Calculations with HSE06 in VASP 6.6.1 were carried out for 9 crystals of four elements, and the resulting densities are tabulated below. The mean atomic mass is included for reference. It is fixed by the formula and does not come from the calculations.

| crystal | structure | density (g/cm³) | mean atomic mass (u) |
|---|---|---|---|
| Cs2AgBiBr6 | Fm-3m | 4.745 | 106.2 |
| Zn3Be2Se4S | R3m | 4.654 | 56.2 |
| CdSiSbAs | I2_12_12_1 | 5.190 | 84.3 |
| Y2CuAgO4 | P-3m1 | 5.391 | 51.7 |
| LaYAl2O6 | P-3m1 | 4.998 | 37.8 |
| TaVBi2O8 | P2/c | 7.179 | 64.8 |
| ZnIn2SnP4 | I-42m | 4.612 | 67.2 |
| ZnGeSbP | I2_12_12_1 | 5.012 | 72.7 |
| CdCu2SnS4 | I-42m | 4.681 | 60.8 |

If the crystals are sorted by density, the values of mean atomic mass show no recognisable trend.